Ionisation energy, electron affinity and band gap for a set of films with (110) faces

This table gives calculated values of ionisation energy, electron affinity and band gap for 11 films with (110) faces. The calculations were done with r2SCAN in VASP. These calculations start from crystal structures that had been relaxed with another method, namely PBEsol.

\begin{tabular}{lrrrrr}
\hline
crystal & crystal structure & film & ionisation energy (eV) & electron affinity (eV) & band gap (eV) \\
\hline
C(110) & diamond & 7.5 Å, H-capped & 3.234 & 0.7 & 2.58 \\
SrO(110) & rock salt & 5.4 Å & 2.897 & 1.4 & 1.46 \\
ScAlN2(110) & P4/mmm & 12.9 Å & 3.751 & 2.1 & 1.61 \\
Li3Al3Br2F10(110) & – & 9 Å, Br at the surface & 7.716 & 2.4 & 5.28 \\
Si(110) & Ia-3 & 4.7 Å, H-capped & 5.185 & 2.9 & 2.32 \\
ZrPtGe(110) & half-Heusler & 4.3 Å & 4.040 & 3.8 & 0.22 \\
In5Sb2As3(110) & – & 11 Å, Sb at the surface & 4.664 & 4.0 & 0.71 \\
Sb2AsS2(110) & C2/m & 7.3 Å & 5.391 & 4.1 & 1.25 \\
Al2SbP(110) & – & 9 Å, P at the surface & 5.289 & 4.3 & 1.03 \\
Sn4Pb2Te3Se3(110) & P2/m & 7.6 Å & 4.985 & 4.3 & 0.68 \\
TiSnS4(110) & – & 8 Å, S at the surface & 6.311 & 5.5 & 0.86 \\
\hline
\end{tabular}

As a rule, crystals with a larger band gap have a smaller electron affinity, though there are exceptions. Not every pair follows this. The electron affinity of Al2SbP(110) (4.3 eV) is larger than that of ZrPtGe(110) (3.8 eV), even though Al2SbP(110) has a larger band gap, 1.03 eV against 0.22 eV. Comparing Li3Al3Br2F10(110) with SrO(110) gives another counter-example. Of the two, Li3Al3Br2F10(110) has the larger band gap, 5.28 eV rather than 1.46 eV, and yet the electron affinity of Li3Al3Br2F10(110), 2.4 eV, is larger than the 1.4 eV found for SrO(110). The largest electron affinity in this table is that of TiSnS4(110), 5.5 eV, while the smallest is that of C(110), 0.7 eV. Splitting the table in two is useful here: the 3 crystals that contain antimony average 4.1 eV in electron affinity, and the others average 2.9 eV.